Crystals that contain aluminium compared by effective electron mass and formation energy

Here you will find 18 crystals that contain aluminium, each with its effective electron mass and formation energy as calculated in Quantum ESPRESSO at the PBE level.

| crystal | electron mass (mₑ) | formation energy (eV/atom) |
|---|---|---|
| Y4AlN5 (C2/m) | 0.24 | -1.4495 |
| Sc2Al3InN6 (Cm) | 0.54 | -1.0322 |
| La2YAlO6 (Pm) | 0.55 | -3.2654 |
| LuScAlGaO6 (Cm) | 0.42 | -2.8926 |
| ScAlCl6 (R-3) | 1.32 | -1.7642 |
| YSc3Al4N8 (R-3m) | 0.37 | -1.3982 |
| AlIn3As2P2 (R3m) | 0.03 | -0.2899 |
| Li2AlInW4O16 (C2) | 2.47 | -2.1848 |
| LiMgAlF6 (P-31c) | 0.57 | -3.4621 |
| Al8Sb3As5 (Cm) | 0.10 | -0.3393 |
| Al4Sb2AsP (R3m) | 0.15 | -0.3037 |
| Al8AsP7 (R3m) | 0.33 | -0.6145 |
| AlGa2In2N5 (C222) | 0.10 | -0.3692 |
| Al2GaSbAs2 (I-4m2) | 0.06 | -0.3079 |
| AlGaSbAs (Cm) | 0.05 | -0.2586 |
| AlGaIn2S6 (Cm) | 0.17 | -0.6592 |
| ScAlCu2O4 (C2/m) | 0.64 | -2.1565 |
| Al2GaInN4 (P3m1) | 0.19 | -0.7035 |

The largest effective electron mass belongs to Li2AlInW4O16, and the smallest to AlIn3As2P2. In general, where the formation energy is higher, the effective electron mass is smaller, with some exceptions. ScAlCl6 does not fit this tendency. Its formation energy is higher than that of La2YAlO6 (-1.7642 eV/atom against -3.2654 eV/atom), yet its effective electron mass is larger (1.32 mₑ against 0.55 mₑ).